## Calculated Fermi velocities for crystals that contain titanium

The following table gives calculated Fermi velocities for 10 crystals that contain titanium. The calculations used optB88-vdW and were carried out with CP2K 2026.2. Structural relaxation was carried out separately, with PBEsol, before the properties were computed. The mean atomic mass is determined by the formula and is therefore independent of the method used.

| crystal | structure | mean atomic mass (u) | mean Fermi velocity (×10⁵ m/s) |
|---|---|---|---|
| TiCo | P4/nmm | 53.4 | 2.70 |
| TiPd2Ir | Heusler | 113.2 | 2.87 |
| TiRh | P4/nmm | 75.4 | 3.09 |
| TiNbRu2 | Heusler | 85.7 | 3.23 |
| TiSi2 | fluorite | 34.7 | 3.29 |
| TiNbAl2 | Heusler | 48.7 | 3.42 |
| TiHgPd2 | Heusler | 115.3 | 3.54 |
| TiZnPd2 | Heusler | 81.5 | 3.61 |
| TiCu | P4/nmm | 55.7 | 4.00 |
| TiNbMo2 | Heusler | 83.2 | 5.24 |

No systematic connection between the mean atomic mass and the Fermi velocity is apparent in these data. For the 3 crystals that contain niobium, the Fermi velocity averages 3.96 ×10⁵ m/s. The other crystals average 3.30 ×10⁵ m/s. Within the table, the Fermi velocity is highest for TiNbMo2, at 5.24 ×10⁵ m/s, and lowest for TiCo, at 2.70 ×10⁵ m/s.